For 15 crystals that contain chromium I calculated the volume per atom and density with MACE-MPA-0, running the calculations in MACE. The results are in the table that follows. The mean atomic mass is not a result of the calculations. It follows from the formula.

| crystal | volume per atom (Å³) | density (g/cm³) | mean atomic mass (u) |
|---|---|---|---|
| Cr4CdFeS8 (F-43m) | 18.67 | 4.02 | 45.2 |
| VCrB4 (Immm) | 7.62 | 5.31 | 24.4 |
| TiCrAlC (P6_3mc) | 12.40 | 4.65 | 34.7 |
| Cr4FeRu3N2 (I4/mmm) | 10.94 | 9.03 | 59.5 |
| CrSn2 (P6_422) | 21.96 | 7.29 | 96.5 |
| CrMoB2 (I4_1md) | 9.36 | 7.52 | 42.4 |
| CrN (rock salt) | 8.65 | 6.33 | 33.0 |
| CrMo3N4 (P-6m2) | 9.62 | 8.55 | 49.5 |
| ZrHfCr2N4 (Pmm2) | 10.00 | 8.92 | 53.7 |
| HfCrMoN3 (I4mm) | 10.69 | 9.54 | 61.4 |
| TiCrN2 (R-3m) | 8.90 | 5.96 | 32.0 |
| Cr7Mo6 (R-3m) | 13.68 | 8.77 | 72.3 |
| CrGaP (P-62m) | 13.46 | 6.28 | 50.9 |
| NaCrS2 (P-3m1) | 18.35 | 3.15 | 34.8 |
| Cr7W6 (R-3m) | 13.58 | 13.80 | 112.8 |

Of all the crystals here, Cr7W6 has the highest density (13.80 g/cm³), while NaCrS2 has the lowest (3.15 g/cm³). On the whole, the mean atomic mass is higher where the density is higher, though not in every case. The tendency does not hold for CrN and Cr4CdFeS8. The density of CrN is 6.33 g/cm³ and that of Cr4CdFeS8 is 4.02 g/cm³, but the mean atomic mass of CrN, 33.0 u, is lower than the 45.2 u of Cr4CdFeS8. I find Cr4CdFeS8 less dense than CrN even though its atoms are heavier. Each atom occupies 18.67 Å³, against 8.65 Å³ in CrN, and this outweighs the extra mass.